Listed below are 7 silicon-doped crystals, each with its change in volume per atom and distance to the site's neighbours, all calculated with GFN1-xTB as implemented in tblite.

| crystal | crystal structure | defect | change in volume (%) | mean distance to neighbours (Å) |
|---|---|---|---|---|
| GaAlAs2 | P-4m2 | Si-doped, +2% biaxial strain in the (001) plane, cell of 32 atoms | −0.10 | 2.38 |
| GaAs | zinc blende | Si-doped, cell of 32 atoms | 0.37 | 2.37 |
| Al5GaAs2P4 | P3m1 | Si-doped, cell of 48 atoms | 0.57 | 2.35 |
| GaP | I-4m2 | Si-doped, +1.2% biaxial strain in the (001) plane, cell of 32 atoms | 0.47 | 2.29 |
| AlInP2 | R3m | Si-doped, cell of 28 atoms | −1.86 | 2.27 |
| BAs | P6_3/mmc | Si-doped, cell of 48 atoms | −0.74 | 1.93 |
| C | R-3m | Si-doped, cell of 32 atoms | 8.63 | 1.80 |

- Comparing the change in volume per atom with the distance to the site's neighbours across the table reveals no consistent pattern.
- The mean distance to the site's neighbours is 2.35 Å among the 4 crystals that contain gallium and 2.00 Å among those that do not.
- Within this set, the largest distance to the site's neighbours belongs to Si-doped GaAlAs2 (2.38 Å), while the smallest distance to the site's neighbours is found for Si-doped C (1.80 Å).